UPET 0.3.1 calculations at the PET-OMat-S+D3(BJ) level gave the shear modulus, elastic constant C12 and elastic constant C13 of the 15 crystals of three elements listed here.

| crystal | structure | shear modulus (GPa) | C12 (GPa) | C13 (GPa) |
|---|---|---|---|---|
| Sc2AlN3 | R3 | 62 | 174 | 121.1 |
| ZrSiC2 | P3m1 | 42 | 97 | 91.5 |
| YSc5N6 | P4/mmm | 151 | 90 | 90.6 |
| Y2Sc3N5 | I4/mmm | 140 | 87 | 84.8 |
| Ge5SnN8 | R-3m | 151 | 110 | 74.7 |
| CdHgS2 | P3m1 | 15 | 50 | 41.8 |
| Bi2S2O | P4/nmm | 28 | 82 | 38.8 |
| ZnCdSe2 | P3m1 | 19 | 43 | 38.0 |
| Li2MnF6 | P4_2/mnm | 32 | 52 | 28.6 |
| BiSb3S6 | R3m | 20 | 27 | 22.4 |
| KCdP | P4/nmm | 19 | 17 | 20.3 |
| HfPtS4 | P3m1 | 28 | 43 | 13.9 |
| GaInS2 | P6_3mc | 16 | 27 | 12.3 |
| CdHgI4 | P-4m2 | 6 | 5 | 10.7 |
| Mg2PI | R3m | 9 | 36 | 9.9 |

Crystals with a higher elastic constant C12 mostly have a higher shear modulus. CdHgS2 runs against this: its elastic constant C12 is higher than that of BiSb3S6 (50 GPa against 27 GPa), but its shear modulus is lower (15 GPa against 20 GPa). Another pair runs against the tendency: Mg2PI has the higher elastic constant C12 (36 GPa, against 17 GPa for KCdP) but the lower shear modulus (9 GPa, against 19 GPa). Mean shear modulus: 126 GPa for the 4 crystals that contain nitrogen, 21 GPa for the rest.